The table lists the gap between filled and empty levels and distance to the site's neighbours of 12 point defects in crystals that contain zinc, calculated with HISS in the unnamed plane-wave code.

```
crystal      crystal structure                      defect  gap between filled and empty levels (eV)  mean distance to neighbours (Å)
Zn2Sn2SbAs3                 C2  Cd-doped, cell of 32 atoms                                      0.82                            2.650
Cu2ZnSnSe4               I-42m  Pb-doped, cell of 40 atoms                                      0.94                            2.621
ZnGeAs2                  I-42d  Si-doped, cell of 40 atoms                                      1.60                            2.359
Cu2ZnSnS4                I-42m  Fe-doped, cell of 32 atoms                                      1.92                            2.365
ZnS                   wurtzite  Mo-doped, cell of 36 atoms                                      2.16                            2.392
ZnTe               zinc blende  Mo-doped, cell of 32 atoms                                      2.19                            2.682
Zn3Cd2Se4S                 R3m  Mg-doped, cell of 40 atoms                                      2.34                            2.481
InGaZnO4                   R3m  Co-doped, cell of 28 atoms                                      4.38                            1.973
ZnGeO3                    Pnma   S-doped, cell of 40 atoms                                      4.41                            2.222
ZnAl2O4                 spinel  Se-doped, cell of 28 atoms                                      4.71                            2.297
ZnWO4                     P2/c  Mo-doped, cell of 24 atoms                                      4.98                            1.925
TiZnO3                     R-3  Hg-doped, cell of 40 atoms                                      5.27                            2.308
```

The smallest gap between filled and empty levels belongs to Cd-doped Zn2Sn2SbAs3 (0.82 eV), the largest gap between filled and empty levels to Hg-doped TiZnO3 (5.27 eV). When we move to crystals whose distance to the site's neighbours is larger, the gap between filled and empty levels mostly becomes smaller. The tendency does not hold for Mo-doped ZnTe and Si-doped ZnGeAs2. Although Mo-doped ZnTe has a larger distance to the site's neighbours (2.682 Å against 2.359 Å), its gap between filled and empty levels is larger than that of Si-doped ZnGeAs2 (2.19 eV against 1.60 eV). Another exception comes from Hg-doped TiZnO3 and Co-doped InGaZnO4. The distance to the site's neighbours of Hg-doped TiZnO3 is larger (2.308 Å versus 1.973 Å), yet Hg-doped TiZnO3 has a larger gap between filled and empty levels than Co-doped InGaZnO4, with 5.27 eV compared with 4.38 eV. Splitting the table, we find a mean gap between filled and empty levels of 4.75 eV for the 5 crystals that contain oxygen and of 1.71 eV for all others.